### Table: band gap and effective hole mass of crystals of three elements

Entries: 11 crystals of three elements. Columns: band gap and effective hole mass, as calculated with GLLB-SC in GPAW 26.7.0. The crystal structures had been relaxed with r2SCAN before these calculations.

```
crystal          structure  band gap (eV)  hole mass (mₑ)
SrCaS2              P4/mmm           4.85           0.636
Mg4TeSe3             P-43m           4.27           0.585
SnPbO3                P4mm           3.02           1.100
CsPbBr3   cubic perovskite           2.96           0.201
K3Cu3As2              R-3m           2.93           0.982
Ta2MoO8               Cmm2           2.86           2.552
CaGeN2                R-3m           2.28           0.912
Ti2CN4               P-3m1           2.00           3.265
CdPbTe2               P3m1           1.63           0.518
MgSnSe3                R-3           1.09           0.706
B2PN                 P-4m2           0.80           0.293
```

The band gap and the effective hole mass show no clear relation in this table.